**Minimum optical phonon frequency and volume per atom computed for crystals of space group I4/mmm**

The table lists minimum optical phonon frequency and volume per atom for 12 crystals of space group I4/mmm, calculated with PBE in CP2K.

| crystal | min. optical phonon at Γ (cm⁻¹) | volume per atom (Å³) |
|---|---|---|
| C | 765 | 6.032 |
| Ge | 70 | 25.629 |
| AlRe2 | 203 | 14.364 |
| TaGa3 | 99 | 16.144 |
| WSi2 | 255 | 13.629 |
| NbAs2 | 163 | 17.078 |
| Nb2S5 | -51 | 34.423 |
| LaReBiSb | -89 | 26.535 |
| Sr2SnO4 | 79 | 15.682 |
| Ba4Sb2O | -26 | 37.920 |
| CaReBiSb | -98 | 25.234 |
| TaNi2 | 171 | 13.232 |

On the whole, the minimum optical phonon frequency is lower where the volume per atom is larger. Ba4Sb2O is an exception: its volume per atom is larger than that of CaReBiSb (37.920 Å³ against 25.234 Å³), yet its minimum optical phonon frequency is higher (-26 cm⁻¹ against -98 cm⁻¹). Averaged over the 3 crystals that contain antimony, the minimum optical phonon frequency is -71 cm⁻¹. Over the others it is 195 cm⁻¹.

In the table, a negative value stands for an imaginary frequency. Such a frequency shows that the structure is unstable in the given form.